Exercise: mean nearest-neighbour distance and band gap for a set of crystals of space group I-4

Here 6 crystals of space group I-4 are set out with their mean nearest-neighbour distance and band gap. None of these figures is measured: each was computed with r2SCAN+D3(BJ) in the unnamed code.

\begin{tabular}{lrr}
\hline
crystal & mean nearest-neighbour distance (Å) & band gap (eV) \\
\hline
Mg2SiGeN4 & 1.8449 & 4.09 \\
Ca2SiGeN4 & 1.9289 & 4.39 \\
Sr2SiGeN4 & 1.9775 & 4.05 \\
Ba2SiGeN4 & 2.0236 & 2.81 \\
GaAg2BSe4 & 2.2560 & 1.41 \\
BeCu2GeSe4 & 2.2896 & 0.66 \\
\hline
\end{tabular}

Looking down the mean nearest-neighbour distance column, the values run from 1.8449 Å for Mg2SiGeN4 up to 2.2896 Å for BeCu2GeSe4. As a general tendency, where the mean nearest-neighbour distance is larger, the band gap is smaller. Compare Ca2SiGeN4 with Mg2SiGeN4: Ca2SiGeN4 has the larger mean nearest-neighbour distance, 1.9289 Å as against 1.8449 Å, and yet its band gap (4.39 eV) is larger than that of Mg2SiGeN4 (4.09 eV).